## Density of states near the Fermi level, outward shift of the neighbours, defect formation energy and maximum shift of a host atom, calculated for point defects in crystals that contain zirconium

This table holds calculated density of states near the Fermi level, outward shift of the neighbours, defect formation energy and maximum shift of a host atom for 6 point defects in crystals that contain zirconium. The method was PBEsol, and the program was the unnamed code.

| crystal | crystal structure | defect | DOS within 0.4 eV of the Fermi level (states/eV per atom) | mean outward shift of neighbours (Å) | defect formation energy (eV) | max. shift of a host atom (Å) |
|---|---|---|---|---|---|---|
| Zr2CN | P4/mmm | N vacancy, cell of 31 atoms | 0.2 | 0.1 | 3.6 | 0.1 |
| ZrMo2 | I4_1/amd | Mo vacancy, −0.8% biaxial strain in the (001) plane, cell of 23 atoms | 0.8 | −0.1 | 3.3 | 0.1 |
| ZrHfCO | R3m | C vacancy, cell of 27 atoms | 0.4 | 0.0 | 3.0 | 0.1 |
| ZrRuAs | P-62m | Ru-on-Zr antisite, cell of 27 atoms | 0.6 | 0.0 | 2.8 | 0.2 |
| Zr4Hf | P-6m2 | Zr-on-Hf antisite, cell of 40 atoms | 1.1 | 0.0 | 0.0 | 0.0 |
| ZrTaC2 | R-3m | Zr-on-Ta antisite, cell of 28 atoms | 0.3 | 0.0 | −0.3 | 0.0 |

Density of states near the Fermi level and outward shift of the neighbours tend to move in opposite directions in this table. The tendency fails for the Zr-on-Hf antisite in Zr4Hf and the Mo vacancy in ZrMo2: density of states near the Fermi level 1.1 states/eV per atom against 0.8 states/eV per atom, outward shift of the neighbours 0.0 Å against −0.1 Å. The crystal with the higher density of states near the Fermi level, the Zr-on-Hf antisite in Zr4Hf, has the larger outward shift of the neighbours. Of all entries, the Zr-on-Hf antisite in Zr4Hf has the highest density of states near the Fermi level (1.1 states/eV per atom) and the N vacancy in Zr2CN the lowest (0.2 states/eV per atom). Defect energies are for neutral defects, with atoms exchanged with the pure elements.